Crystals of space group P-3m1 and their calculated volume per atom and effective electron mass

Calculated values of the volume per atom and effective electron mass are reported for 10 crystals of space group P-3m1. VASP 6.6.1 was used throughout, with r2SCAN as the method. The mean atomic mass is included for reference and is derived from the chemical formula rather than from the calculations.

<table>
<tr><th>crystal</th><th>volume per atom (Å³)</th><th>mean atomic mass (u)</th><th>electron mass (mₑ)</th></tr>
<tr><td>AlGaAg2O4</td><td>11.5</td><td>47.1</td><td>0.415</td></tr>
<tr><td>SrAg2Te2</td><td>29.5</td><td>111.7</td><td>0.137</td></tr>
<tr><td>BaHfSb2O8</td><td>17.8</td><td>57.3</td><td>0.442</td></tr>
<tr><td>TiSiO4</td><td>20.2</td><td>23.3</td><td>1.284</td></tr>
<tr><td>BaSrMn2O6</td><td>13.1</td><td>43.1</td><td>0.953</td></tr>
<tr><td>SrZn2N2</td><td>13.5</td><td>49.3</td><td>0.126</td></tr>
<tr><td>ZnCdC2N4</td><td>11.9</td><td>32.2</td><td>0.680</td></tr>
<tr><td>CsMo2BiO8</td><td>22.0</td><td>55.1</td><td>1.562</td></tr>
<tr><td>Sc2O3</td><td>11.1</td><td>27.6</td><td>0.926</td></tr>
<tr><td>KInBr2</td><td>36.5</td><td>78.4</td><td>0.408</td></tr>
</table>

A tendency for the mean atomic mass to be higher in crystals whose volume per atom is larger can be seen in the table. An exception is found for TiSiO4 and AlGaAg2O4. The volume per atom of TiSiO4 is larger (20.2 Å³ against 11.5 Å³), yet its mean atomic mass is lower (23.3 u against 47.1 u). The largest volume per atom in the table is found for KInBr2 (36.5 Å³), and the smallest for Sc2O3 (11.1 Å³).